# Calculated minimum direct gaps, crystals that contain gallium

The table covers 9 crystals that contain gallium. Their minimum direct gaps were not measured but calculated, using G0W0@PBE as implemented in ABINIT. All crystal structures came from an earlier relaxation with r2SCAN. The mean atomic mass in the table was not a result of the calculations but followed from the formula.

```
crystal      structure  mean atomic mass (u)  minimum direct gap (eV)
GaCuSeS           Pmm2                 61.08                     0.44
GaInN2            P3m1                 53.14                     0.69
AlGa2Sb3          P3m1                 88.62                     0.70
GaAs          wurtzite                 72.32                     0.93
AlGa2As3          P3m1                 65.20                     1.27
AlGa2As2P         P3m1                 57.87                     1.60
GaP           wurtzite                 50.35                     2.02
GaP        zinc blende                 50.35                     2.59
AlGaBN3           P3m1                 24.92                     4.58
```

Where the minimum direct gap was larger, the mean atomic mass was mostly lower. An example that did not follow was AlGa2As3 against GaInN2. The minimum direct gap was 1.27 eV for AlGa2As3 and 0.69 eV for GaInN2, yet the mean atomic mass of AlGa2As3 (65.20 u) was higher than that of GaInN2 (53.14 u).

The minimum direct gap was about the same for GaInN2 (0.69 eV) and AlGa2Sb3 (0.70 eV), while the mean atomic mass was not: 53.14 u for GaInN2, 88.62 u for AlGa2Sb3. Of all entries, AlGaBN3 had the largest minimum direct gap, at 4.58 eV, and GaCuSeS the smallest, at 0.44 eV. Whether every crystal in this data set can be made was not shown by these calculations. Some are known only on paper.